### Computed density and volume per atom of crystals that contain tellurium

For 7 crystals that contain tellurium, the density and volume per atom given below were calculated with AM05 using ABINIT 10.8.3. The mean atomic mass is not a calculated result but follows directly from the chemical formula.

```
crystal,structure,mean atomic mass (u),density (g/cm³),volume per atom (Å³)
KLiTe2,P6_3/mmc,75,3.5,35.39
MgTe,rock salt,76,4.9,25.96
Mg2TeSe,R3m,64,3.5,29.99
Zn2TeSe,R3m,84,5.5,25.39
MgTe,wurtzite,76,3.7,33.85
BeTe,wurtzite,68,5.1,22.17
GeSn2Te2Se,P-3m1,107,6.4,27.77
```

Where the volume per atom is larger, the density is usually lower. GeSn2Te2Se has a larger volume per atom than BeTe (27.77 Å³ against 22.17 Å³), yet its density is higher, at 6.4 g/cm³ against 5.1 g/cm³. The higher density of GeSn2Te2Se compared with BeTe follows entirely from its greater mean atomic mass, 107 u against 68 u, which outweighs its larger volume per atom. Among the crystals listed, KLiTe2 has the largest volume per atom, at 35.39 Å³, and BeTe the smallest volume per atom, at 22.17 Å³.